### Crystals of four elements, calculated band gap and effective hole mass

The following band gap and effective hole mass of 8 crystals of four elements come from calculations I ran in GPAW 26.7.0 with r2SCAN.

```
crystal             band gap (eV)  hole mass (mₑ)
Cs2RbAsBr6 (Fm-3m)          3.174           1.153
LaScAl2O6 (P4/mmm)          2.365           0.855
ZrTiGe2O6 (P4mm)            1.716           0.695
YScAl2N4 (Pmmm)             1.236           0.391
Lu2BeP2S (P-6m2)            1.204           0.426
YSc3Al2N6 (Pmm2)            0.908           0.400
ZnCdSnO3 (Pmm2)             0.664           1.019
MgTiAl2O6 (P4/mmm)          0.630           0.722
```

For these crystals, effective hole mass and band gap appear unrelated. The band gap is largest for Cs2RbAsBr6 and smallest for MgTiAl2O6.